**Log entry: maximum shift of a host atom and outward shift of the neighbours of niobium vacancies**

This entry collects 18 niobium vacancies. For each one I list the maximum shift of a host atom and outward shift of the neighbours, calculated in UPET 0.3.1 at the PET-OMat-S level.

```
crystal	crystal structure	defect	max. shift of a host atom (Å)	mean outward shift of neighbours (Å)
Nb3Sb	Pm-3n	Nb vacancy, cell of 31 atoms	0.08	0.00
ZrNb3C4	R-3m	Nb vacancy (site 1 of 2), cell of 31 atoms	0.07	0.04
TaNb3P4	Pm	Nb vacancy (site 2 of 3), cell of 31 atoms	1.15	-0.42
NbS2	–	Nb vacancy, sheet, cell of 35 atoms	0.21	0.20
Nb4C3	R-3m	Nb vacancy (3-fold site), cell of 27 atoms	0.12	-0.01
NbSiC2	P3m1	Nb vacancy (site 2 of 2), cell of 31 atoms	0.26	0.10
NbCr2	cubic Laves	Nb vacancy, cell of 23 atoms	0.06	-0.03
NbP	I4_1md	Nb vacancy, cell of 35 atoms	0.06	-0.03
Nb2MoN3	Cmcm	Nb vacancy, cell of 35 atoms	0.10	0.09
TaNb2CN2	Immm	Nb vacancy, cell of 29 atoms	0.27	0.03
Ta2Nb4AsP5	Cm	Nb vacancy (site 2 of 4), cell of 35 atoms	0.05	-0.03
Nb6BiSb	Pm-3	Nb vacancy, cell of 31 atoms	0.11	0.00
NbMoN2	P-6m2	Nb vacancy, cell of 35 atoms	0.09	0.09
Nb3Rh	Pm-3n	Nb vacancy, cell of 31 atoms	0.14	-0.02
Nb	bcc	Nb vacancy, cell of 31 atoms	0.10	-0.10
Ta2Nb4C3	Cm	Nb vacancy (site 3 of 4), cell of 26 atoms	0.08	0.07
TaNb3N4	Pmm2	Nb vacancy (site 3 of 3), cell of 31 atoms	0.08	0.07
TaNbMn4	F-43m	Nb vacancy, cell of 23 atoms	0.11	-0.05
```

The maximum shift of a host atom does not follow the outward shift of the neighbours in any obvious way here. I split the table: the 3 crystals that contain phosphorus average -0.16 Å in outward shift of the neighbours, the remaining ones 0.03 Å.